### Formation energy, minimum direct gap and mean nearest-neighbour distance of crystals of space group Pmm2: calculated values

This table holds calculated formation energy, minimum direct gap and mean nearest-neighbour distance for 16 crystals of space group Pmm2. The calculations used PBE+D3(BJ) and were run in VASP.

```json
[
  {"crystal": "SrPbAsBr", "formation energy (eV/atom)": -0.8214, "minimum direct gap (eV)": 1.12, "mean nearest-neighbour distance (Å)": 2.875},
  {"crystal": "MgPbI2Br2", "formation energy (eV/atom)": -1.1214, "minimum direct gap (eV)": 2.52, "mean nearest-neighbour distance (Å)": 2.794},
  {"crystal": "SrHgPBr", "formation energy (eV/atom)": -0.9260, "minimum direct gap (eV)": 0.92, "mean nearest-neighbour distance (Å)": 2.768},
  {"crystal": "MgCdI2Br2", "formation energy (eV/atom)": -1.1755, "minimum direct gap (eV)": 2.40, "mean nearest-neighbour distance (Å)": 2.649},
  {"crystal": "Zr3TiSe8", "formation energy (eV/atom)": -1.1339, "minimum direct gap (eV)": 0.47, "mean nearest-neighbour distance (Å)": 2.563},
  {"crystal": "ScAuSeS", "formation energy (eV/atom)": -1.0245, "minimum direct gap (eV)": 0.80, "mean nearest-neighbour distance (Å)": 2.526},
  {"crystal": "WMo3S8", "formation energy (eV/atom)": -0.9935, "minimum direct gap (eV)": 1.41, "mean nearest-neighbour distance (Å)": 2.400},
  {"crystal": "Hf2BrN2Cl", "formation energy (eV/atom)": -1.8990, "minimum direct gap (eV)": 2.15, "mean nearest-neighbour distance (Å)": 2.302},
  {"crystal": "ScNbBr2N2", "formation energy (eV/atom)": -1.4899, "minimum direct gap (eV)": 0.85, "mean nearest-neighbour distance (Å)": 2.260},
  {"crystal": "Ti2BrN2Cl", "formation energy (eV/atom)": -1.5694, "minimum direct gap (eV)": 0.58, "mean nearest-neighbour distance (Å)": 2.174},
  {"crystal": "TiCdCl2O2", "formation energy (eV/atom)": -1.8993, "minimum direct gap (eV)": 2.20, "mean nearest-neighbour distance (Å)": 2.162},
  {"crystal": "MgSn5O6", "formation energy (eV/atom)": -1.5144, "minimum direct gap (eV)": 1.56, "mean nearest-neighbour distance (Å)": 2.149},
  {"crystal": "ScBiO3", "formation energy (eV/atom)": -2.2716, "minimum direct gap (eV)": 1.18, "mean nearest-neighbour distance (Å)": 2.146},
  {"crystal": "MgSnO2", "formation energy (eV/atom)": -1.8210, "minimum direct gap (eV)": 1.46, "mean nearest-neighbour distance (Å)": 2.053},
  {"crystal": "ZrHfGe2O8", "formation energy (eV/atom)": -2.4076, "minimum direct gap (eV)": 1.08, "mean nearest-neighbour distance (Å)": 1.950},
  {"crystal": "ZrSiGe2O8", "formation energy (eV/atom)": -2.1128, "minimum direct gap (eV)": 2.54, "mean nearest-neighbour distance (Å)": 1.848}
]
```

The highest formation energy in the table belongs to SrPbAsBr (-0.8214 eV/atom), the lowest to ZrHfGe2O8 (-2.4076 eV/atom). The mean nearest-neighbour distance and the formation energy tend to move together in this set: crystals with a larger mean nearest-neighbour distance usually have a higher formation energy.

Against this trend, MgCdI2Br2 has a formation energy of -1.1755 eV/atom, which is lower than the -0.9935 eV/atom of WMo3S8, although its mean nearest-neighbour distance of 2.649 Å is larger than the 2.400 Å of WMo3S8. MgSn5O6 and ScBiO3 have nearly the same mean nearest-neighbour distance (2.149 Å and 2.146 Å) but clearly different values of the formation energy (-1.5144 eV/atom and -2.2716 eV/atom).

Whether each of these crystals can actually be made is not something these calculations show, and some exist only on paper.